**Films with (100) faces that contain germanium and their calculated surface energy and mean nearest-neighbour distance**

For 18 films with (100) faces that contain germanium, the table gives the surface energy and mean nearest-neighbour distance. These are calculated values, obtained with MACE-MPA-0 in MACE.

```
crystal         crystal structure    film  surface energy (J/m²)  mean nearest-neighbour distance (Å)
MoSiGe(100)                  Pnma   6.2 Å                   1.79                                 2.53
Co3PdGe4(100)                C2/m   5.8 Å                   1.79                                 2.38
Ti2SiGe(100)               Pmn2_1   5.5 Å                   1.71                                 2.51
YCo2Ge2(100)               I4/mmm   7.8 Å                   1.68                                 2.43
Co2SiGe(100)                 C2/m  17.3 Å                   1.68                                 2.34
RhGe(100)                    Pnma  11.3 Å                   1.64                                 2.47
NiGe(100)                    Pnma   8.1 Å                   1.57                                 2.38
ZrTiSi3Ge(100)                 C2   6.5 Å                   1.55                                 2.58
TiWSi2Ge2(100)                 C2   8.3 Å                   1.50                                 2.55
TiGe2(100)                   Fddd   6.2 Å                   1.47                                 2.58
CeCu2SiGe(100)               I4mm   4.1 Å                   1.29                                 2.50
HfPtGe2(100)               Pmn2_1   5.8 Å                   1.28                                 2.62
TiNiGe2(100)               Pmn2_1   9.7 Å                   1.20                                 2.48
LaNi2Ge2(100)              I4/mmm   6.2 Å                   1.20                                 2.49
CoNiSiGe(100)                P2_1   9.0 Å                   1.02                                 2.35
LaRhGe3(100)                 I4mm   8.9 Å                   0.93                                 2.61
SiGe2Pb(100)               Pmn2_1   4.2 Å                   0.41                                 2.57
Cu2GeSe3(100)                Imm2   6.0 Å                   0.30                                 2.39
```

If we sort the crystals by mean nearest-neighbour distance, their surface energy follows no clear pattern.